Here are calculated values for 11 crystals that contain indium, covering elastic constant C44, Debye temperature and mean nearest-neighbour distance, obtained with PET-OMat-S using UPET 0.3.1.

| crystal | C44 (GPa) | elastic Debye temperature (K) | mean nearest-neighbour distance (Å) |
|---|---|---|---|
| Ga3InAs2N2 (P3m1) | 25.45 | 252.07 | 2.1947 |
| In2CdSiAs4 (I-42m) | 37.11 | 257.43 | 2.5045 |
| In2SbP (R-3m) | 22.96 | 195.66 | 2.8553 |
| Nb6AlIn (Pm-3) | 11.24 | 197.90 | 2.6463 |
| AlIn2N3 (I-4m2) | 93.67 | 472.40 | 2.0552 |
| YScInN3 (P3m1) | 75.50 | 542.87 | 2.3327 |
| GaIn2N3 (I4/mmm) | 128.58 | 506.28 | 2.2032 |
| Cs2NaInF6 (Fm-3m) | 19.94 | 239.82 | 2.3693 |
| GaInSe3 (P6_3/mmc) | 22.90 | 191.37 | 2.6335 |
| ScIn2N3 (P3m1) | 49.95 | 407.20 | 2.1468 |
| GaInPt (half-Heusler) | 21.23 | 177.69 | 2.7167 |

The mean nearest-neighbour distance is largest for In2SbP, at 2.8553 Å, and smallest for AlIn2N3, at 2.0552 Å. The Debye temperature and the mean nearest-neighbour distance broadly run against each other here: where the first is higher, the second is usually smaller. One pair that goes against the trend is YScInN3 and ScIn2N3. The Debye temperature is 542.87 K for YScInN3 and 407.20 K for ScIn2N3, while the mean nearest-neighbour distance is 2.3327 Å and 2.1468 Å, so the mean nearest-neighbour distance of YScInN3 is larger despite its higher Debye temperature.